Computed minimum direct gap and electron affinity for films that contain aluminium

Here are the minimum direct gap and electron affinity I calculated for 8 films that contain aluminium, using PBEsol+D3(BJ) as implemented in VASP. The geometries come from an earlier relaxation with PBE, not from these calculations.

| crystal | crystal structure | film | minimum direct gap (eV) | electron affinity (eV) |
|---|---|---|---|---|
| Al2InP2N(11-20) | P3m1 | 3.7 Å | 2.156 | 3.71 |
| Al2CS(11-20) | R3m | 6.9 Å | 1.106 | 3.81 |
| AlInAs2(11-20) | R3m | 8.4 Å | 1.210 | 4.01 |
| Al2Ga3As5(100) | Imm2 | 8.1 Å | 1.081 | 4.07 |
| Al2InN3(11-20) | P3m1 | 9.8 Å | 1.109 | 4.17 |
| Al6SbAs4P(010) | Cm | 18.4 Å | 1.188 | 4.44 |
| AlGa2As2N(100) | I-4m2 | 3.8 Å | 0.383 | 4.53 |
| AlInO3(001) | C2/m | 11.7 Å | 0.869 | 5.54 |

The minimum direct gap tends to move opposite to the electron affinity, in the sense that crystals whose electron affinity is larger mostly have a smaller minimum direct gap. Al6SbAs4P(010) and Al2CS(11-20) go against the trend. With an electron affinity of 4.44 eV, Al6SbAs4P(010) lies above Al2CS(11-20) at 3.81 eV, while its minimum direct gap is larger, at 1.188 eV against 1.106 eV.